## Crystals that contain oxygen, calculated net spin moments per atom

The following table contains calculated net spin moments per atom for 9 crystals that contain oxygen. The calculations used r2SCAN as implemented in VASP 6.6.1. The structures used here had been relaxed previously with a separate method, PBE. Values of the mean atomic mass were not calculated but follow from the composition stated in the formula.

| crystal | structure | mean atomic mass (u) | net moment per atom (μB) |
|---|---|---|---|
| MoSiO4 | Cmmm | 31.3 | 0.000 |
| SrCoCO2 | P4/mmm | 38.1 | 0.134 |
| BaSrRuSnO6 | I-4 | 54.1 | 0.200 |
| TiRuO4 | Cmmm | 35.5 | 0.332 |
| SrRuO3 | Pnma | 47.3 | 0.400 |
| TiNiO3 | R-3 | 30.9 | 0.400 |
| VCrO4 | P-42_1m | 27.8 | 0.500 |
| NaScMn2O6 | I-42m | 27.4 | 0.600 |
| TiVO3 | R-3 | 29.4 | 0.601 |

In general, the mean atomic mass is lower where the net spin moment per atom is larger. SrRuO3 and MoSiO4 are one exception. SrRuO3 has the larger net spin moment per atom of the two, 0.400 μB compared with 0.000 μB, while its mean atomic mass, 47.3 u, is higher than that of MoSiO4, 31.3 u. The net spin moment per atom is largest for TiVO3, at 0.601 μB, and smallest for MoSiO4, at 0.000 μB.